The table below lists the outward shift of the neighbours and maximum shift of a host atom of 15 point defects in crystals that contain sulfur, as calculated with r2SCAN+D3(BJ) in the unnamed plane-wave code.

```
crystal         crystal structure                                               defect  mean outward shift of neighbours (Å)  max. shift of a host atom (Å)
Hf3Sn3Te4Se2S6                 P3    S-on-Se antisite (next to 3 Hf), cell of 36 atoms                                 -0.02                           0.03
TaNb3Se4S4                   P3m1           Nb vacancy (site 1 of 3), cell of 35 atoms                                 -0.02                           1.14
SbAsS3                       C2/m                         Sb vacancy, cell of 29 atoms                                  0.12                           0.81
GaInSeS                     P-6m2                  In-on-Ga antisite, cell of 32 atoms                                  0.13                           0.17
TiS2                    CdI2 type                   S-on-Ti antisite, cell of 27 atoms                                 -0.08                           0.08
Mo2SBr2                      Cmcm            S vacancy (4-fold site), cell of 29 atoms                                 -0.05                           0.17
Zn2Cd2SeS3                    R3m           S vacancy (next to 4 Cd), cell of 31 atoms                                 -0.40                           0.52
Ta2PdSe3S3                     Cm  Ta vacancy (next to 3 S and 4 Se), cell of 26 atoms                                  0.10                           0.69
AlGa7Se5S3                   P3m1            S vacancy (site 2 of 3), cell of 47 atoms                                 -0.25                           0.25
W2Mo3Se7S3                     Cm    S-on-Mo antisite (next to 6 Se), cell of 30 atoms                                  0.06                           0.15
HfSn3S8                        Cm            S vacancy (site 1 of 8), cell of 23 atoms                                  0.03                           0.56
SiGe2SnSe4S4                   Pm  S vacancy (next to 1 Ge and 2 Si), cell of 23 atoms                                  0.12                           0.47
Hf3Se5S                      P3m1           Se vacancy (site 4 of 5), cell of 35 atoms                                  0.06                           0.06
ZrSeS                        P3m1            S vacancy (site 1 of 3), cell of 35 atoms                                  0.07                           0.07
Hf5Se9S                      P3m1                   Se-on-S antisite, cell of 60 atoms                                  0.04                           0.04
```

Among all entries, the In-on-Ga antisite in GaInSeS shows the largest outward shift of the neighbours and the S vacancy in Zn2Cd2SeS3 the smallest outward shift of the neighbours, with values of 0.13 Å and -0.40 Å respectively. Sorting the table by maximum shift of a host atom does not bring the outward shift of the neighbours into any recognisable order.